**Table of crystals of space group Im-3m that contain sulfur with their volume per atom and density**

For 11 crystals of space group Im-3m that contain sulfur, the table gives the volume per atom and density that PBE calculations in the unnamed code yield. We take the mean atomic mass from the chemical formula. No calculation is needed for it.

```
crystal	volume per atom (Å³)	mean atomic mass (u)	density (g/cm³)
Si3S	16.11	29.08	3.00
BiS4	25.89	67.44	4.33
ZnS3	16.67	40.39	4.02
Si3S2	35.39	29.68	1.39
SiS2	38.50	30.74	1.33
Be3AgS4	14.37	32.89	3.80
Zn4S	19.40	58.72	5.03
SiS3	17.22	31.07	3.00
LiS3	15.88	25.78	2.70
SbS4	23.61	50.00	3.52
GaS3	17.51	41.48	3.93
```

When we move to crystals whose density is higher, the mean atomic mass mostly becomes higher too. The tendency does not hold for Si3S and SiS2. Although Si3S has a higher density (3.00 g/cm³ against 1.33 g/cm³), its mean atomic mass is lower than that of SiS2 (29.08 u against 30.74 u). Density divides the mean atomic mass by the volume per atom. The heavier atoms of SiS2 raise the numerator, but its volume per atom of 38.50 Å³, against 16.11 Å³ for Si3S, raises the denominator even more, so SiS2 is less dense. Crystals that contain silicon, 4 in this table, reach a mean density of 2.18 g/cm³, while the others average 3.90 g/cm³.